## Crystals of four elements: volume per atom and effective electron mass

The table lists volume per atom and effective electron mass for 14 crystals of four elements, calculated at the r2SCAN level with VASP 6.6.1.

```
crystal,structure,volume per atom (Å³),electron mass (mₑ)
Cs2Pb2IBr5,I4/mmm,43.3,0.208
CdAg2SiTe4,I-42m,31.5,0.087
Mg6Te4SeS,P3,30.3,0.230
AlIn4As4P,Imm2,26.7,0.049
AgHgSbS3,Cc,24.1,0.778
MgZn3SeS3,Pm,21.1,0.201
ScAl2B5As8,Cm,17.2,0.256
Mg3ZnCd2O6,Pm,13.2,0.258
Mg2GeSn2O8,C2/m,12.4,0.309
LuSc2AlO6,P-6m2,12.0,0.605
Hf2GeSnO8,Cmmm,11.6,0.366
Zr5HfSi2O16,I-4m2,10.6,2.695
Li2SbAsO6,R3,10.3,0.488
Sc3Al3Ga2N8,Cm,9.8,0.699
```

Where the effective electron mass is larger, the volume per atom is usually smaller. An exception is AgHgSbS3: its effective electron mass is larger than that of Mg2GeSn2O8 (0.778 mₑ against 0.309 mₑ), yet its volume per atom is larger (24.1 Å³ against 12.4 Å³).

Cs2Pb2IBr5 likewise departs from the trend relative to AlIn4As4P, combining a larger effective electron mass (0.208 mₑ vs. 0.049 mₑ) with a larger volume per atom (43.3 Å³ vs. 26.7 Å³). The effective electron mass ranges from 0.049 mₑ for AlIn4As4P to 2.695 mₑ for Zr5HfSi2O16.